## Point defects in crystals that contain sulfur: maximum atomic spin moment and maximum gap near the Fermi level

For 12 point defects in crystals that contain sulfur, we calculated the maximum atomic spin moment and maximum gap near the Fermi level with r2SCANh, using VASP, and collect the results here. The structures had been relaxed beforehand with r2SCAN.

| crystal | crystal structure | defect | max. spin moment of an atom (μB) | max. gap near the Fermi level (eV) |
|---|---|---|---|---|
| Li2S | antifluorite | Zn-doped, cell of 48 atoms | 0.3 | 3.3 |
| BaS | rock salt | Ba vacancy, cell of 31 atoms | 0.2 | 2.6 |
| Mg2InAgS4 | I-42m | Sb-doped, cell of 40 atoms | 0.0 | 2.3 |
| BeS | zinc blende | Sb-doped, cell of 54 atoms | 0.4 | 2.2 |
| Zn2BeCd3S6 | P3m1 | Bi-doped, cell of 36 atoms | 0.3 | 1.7 |
| Mg3TeSeS | Imm2 | As-doped, cell of 30 atoms | 0.3 | 1.7 |
| Hg3S2Cl2 | I2_13 | 25% Se | 0.4 | 1.3 |
| KBiS2 | R-3m | Bi-on-S antisite, cell of 28 atoms | 0.4 | 1.1 |
| InAgS2 | I-42d | Pt-doped, cell of 32 atoms | 0.6 | 0.7 |
| Zn2BeS3 | P3m1 | 25% In | 0.2 | 0.7 |
| CrCuS2 | R3m | Sn-doped, cell of 28 atoms | 3.1 | 0.5 |
| Cr2CdS4 | spinel | Sb-doped, cell of 28 atoms | 3.3 | 0.5 |

Crystals with a larger maximum gap near the Fermi level tend to have a smaller maximum atomic spin moment. Sb-doped BeS runs against this trend: its maximum gap near the Fermi level is larger than that of Zn2BeS3 with 25% In (2.2 eV against 0.7 eV), yet its maximum atomic spin moment, at 0.4 μB, is larger than the 0.2 μB of Zn2BeS3 with 25% In.